**Computed lattice parameter a and formation energy for a set of crystals of the CsCl type**

For 8 crystals of the CsCl type, the lattice parameter a and formation energy were calculated with PBE+D4, using the unnamed code. The results are given in the table below. The mean atomic mass is taken from the formula of each crystal and was not calculated.

```
crystal  mean atomic mass (u)  a (Å)  formation energy (eV/atom)
LiH                      3.97  2.492                       -0.25
LiCl                    21.20  3.247                       -1.67
FeAl                    41.41  2.843                       -0.35
TiCo                    53.40  2.961                       -0.38
RuAl                    64.03  2.978                       -0.68
RhAl                    64.95  2.967                       -1.11
IrAl                   109.60  2.985                       -0.96
PdIn                   110.62  3.268                       -0.54
```

The formation energy ranges from -1.67 eV/atom for LiCl to -0.25 eV/atom for LiH. The formation energy and the lattice parameter a mostly move in opposite directions. A crystal with a higher formation energy usually has a smaller lattice parameter a. Comparing PdIn with RhAl shows an exception. The formation energy of PdIn is higher (-0.54 eV/atom against -1.11 eV/atom), while its lattice parameter a is larger (3.268 Å against 2.967 Å).